Crystals that contain lanthanum: band gaps

Using FLEUR MaX-R8.1 and the WC method, we computed the band gaps for 9 crystals that contain lanthanum, and the table gathers them in one place. Before these calculations, each structure was relaxed with another method, PBE. One column is different in kind: the mean atomic mass is simply worked out from the formula of each crystal.

```
crystal    structure  band gap (eV)  mean atomic mass (u)
Li2LaIn      Heusler          0.000                  66.9
LaYCl6           P-6          3.787                  55.1
LaZn2Al2       P-3m1          0.000                  64.7
LaMgTl         P-62m          0.000                 122.5
LaYSc2O6       P-6m2          3.128                  41.4
NaLaSn2O6      Fm-3m          1.198                  49.5
LaAlRu          Imma          0.000                  89.0
LaF3            Pnma          6.272                  49.0
La2YAl3O9       Cmmm          3.166                  39.4
```

There is a general tendency in the table for a higher mean atomic mass to go along with a smaller band gap. Compare LaYCl6 and LaYSc2O6: the mean atomic mass is higher for LaYCl6 (55.1 u, against 41.4 u), while the band gap is larger (3.787 eV, against 3.128 eV).

On average, the band gap is 3.360 eV for the 3 crystals that contain yttrium and 1.245 eV for the remaining ones. The crystals NaLaSn2O6 and LaF3 have nearly the same mean atomic mass, 49.5 u and 49.0 u, yet their band gap differs clearly: 1.198 eV against 6.272 eV.